Crystals of space group Ccce and their calculated lattice parameter a, density of states near the Fermi level and density

Calculations with the unnamed plane-wave code at the PBEsol level supply the lattice parameter a, density of states near the Fermi level and density of the 10 crystals of space group Ccce assembled in the table. Only the mean atomic mass is independent of the calculations, being determined by the formula alone.

```
crystal,a (Å),mean atomic mass (u),DOS within 0.2 eV of the Fermi level (states/eV per atom),density (g/cm³)
Al4Co,5.4456,33.37,0.665,3.428
Al4Pt,5.4519,60.60,0.383,5.786
Al4Au,5.5211,60.98,0.332,5.650
Al4Cu,5.5219,34.29,0.332,3.445
AuGe4,5.9870,97.50,0.381,8.673
In4Ni,6.1024,103.59,0.496,7.845
CuSn4,6.2900,107.68,0.431,7.662
PtSn4,6.4261,133.98,0.315,9.492
AuBi4,6.6126,206.58,0.390,11.801
AuPb4,6.9003,205.15,0.504,12.066
```

In most of these crystals a larger lattice parameter a is matched by a higher mean atomic mass, although this holds as a tendency rather than a rule. One pair that goes against it is Al4Cu and Al4Pt. Although Al4Cu has the larger lattice parameter a, 5.5219 Å compared with 5.4519 Å, its mean atomic mass of 34.29 u is lower than the 60.60 u of Al4Pt. The 4 crystals that contain aluminium have a mean lattice parameter a of 5.4851 Å, compared with 6.3864 Å for the remainder. Of the crystals in the table, AuPb4 has the largest lattice parameter a, at 6.9003 Å, while Al4Co has the smallest, at 5.4456 Å.